Values of electron affinity, band gap and mean nearest-neighbour distance for 10 films with (010) faces that contain sulfur are given below. They were computed with Quantum ESPRESSO using PBEsol.

```
crystal,crystal structure,film,electron affinity (eV),band gap (eV),mean nearest-neighbour distance (Å)
Cu2SnS3(010),Cc,11.4 Å,4.84,0.000,2.276
ZnSiS3(010),Cc,22.2 Å,4.30,1.684,2.128
HfSnS4(010),Pc,6.3 Å,5.37,0.809,2.447
BaCSNCl(010),P2_1/m,6.9 Å,1.64,3.785,1.960
ZrTiS4(010),P2_1/m,3.7 Å,4.99,1.366,2.312
AgPS3(010),C2/m,13.5 Å,4.05,1.387,2.125
Pb5SeS4(010),Immm,5.9 Å,2.98,1.373,2.689
CuAgS(010),Pnma,4.0 Å,3.02,2.353,2.220
PdSeS(010),P2_1/c,5.7 Å,4.68,0.534,2.262
MgCd3Se2S2(010),Cm,8.4 Å,4.20,1.815,2.481
```

Electron affinity and band gap tend to move in opposite directions across the table. One exception: electron affinity is 4.20 eV for MgCd3Se2S2(010) and 2.98 eV for Pb5SeS4(010), while band gap is 1.815 eV for MgCd3Se2S2(010) and 1.373 eV for Pb5SeS4(010), so the band gap of MgCd3Se2S2(010) is larger despite its larger electron affinity. The largest band gap in the table is that of BaCSNCl(010) (3.785 eV), the smallest that of Cu2SnS3(010) (0.000 eV).